# A table of mean nearest-neighbour distance, Fermi velocity and bulk modulus for elemental crystals

I ran TPSS calculations in VASP 6.6.1 for 8 elemental crystals, and the table below gives the mean nearest-neighbour distance, Fermi velocity and bulk modulus that came out of them.

| crystal | structure | mean nearest-neighbour distance (Å) | mean Fermi velocity (×10⁵ m/s) | bulk modulus (GPa) |
|---|---|---|---|---|
| Sb | Pm-3m | 3.094 | 16.220 | 58.8 |
| Pd | fcc | 2.761 | 2.869 | 191.8 |
| Pt | fcc | 2.789 | 4.153 | 272.5 |
| Al | fcc | 2.836 | 14.139 | 87.0 |
| Nb | bcc | 2.852 | 5.655 | 179.3 |
| Rh | fcc | 2.689 | 6.110 | 282.4 |
| W | bcc | 2.749 | 8.131 | 321.4 |
| Bi | Pm-3m | 3.254 | 16.814 | 50.0 |

Of all the crystals in the table, W has the highest bulk modulus, at 321.4 GPa, while Bi has the lowest, at 50.0 GPa. The mean nearest-neighbour distance and the bulk modulus broadly run against each other here, so that a larger mean nearest-neighbour distance usually comes with a lower bulk modulus. Not every pair fits, though. Pt has a mean nearest-neighbour distance of 2.789 Å and Pd one of 2.761 Å, so Pt is the one with the larger mean nearest-neighbour distance, and still its bulk modulus of 272.5 GPa is higher than the 191.8 GPa of Pd.